This table covers 7 films that contain iron and gives work function and net spin moment per atom for each. The values come from PBEsol+SOC calculations run in VASP 6.6.1. The structures were relaxed beforehand with PBEsol.

\begin{tabular}{lrrrr}
\hline
crystal & crystal structure & film & work function (eV) & net moment per atom (μB) \\
\hline
AlFe4Si2(001) & – & 10 Å, Si at the surface & 4.5 & 1.209 \\
Al3Fe4(001) & – & 10 Å, Al at the surface & 3.7 & 1.106 \\
FeNi3(311) & Cu3Au type & 4.2 Å & 4.8 & 1.249 \\
Mn2Fe5Si7(110) & – & 14 Å, Mn at the surface & 4.9 & 0.199 \\
Fe2Si(11-20) & P-3m1 & 3.9 Å & 4.8 & 1.264 \\
FeCoNi(0001) & – & 12 Å, Fe at the surface & 5.3 & 1.553 \\
FeNi(110) & P4/mmm & 3.5 Å & 4.7 & 1.778 \\
\hline
\end{tabular}

The largest net spin moment per atom belongs to FeNi(110) (1.778 μB), and the smallest net spin moment per atom to Mn2Fe5Si7(110) (0.199 μB). No clear link between net spin moment per atom and work function appears here. Split the table. The 3 crystals that contain nickel average 1.527 μB in net spin moment per atom, the remaining ones 0.945 μB.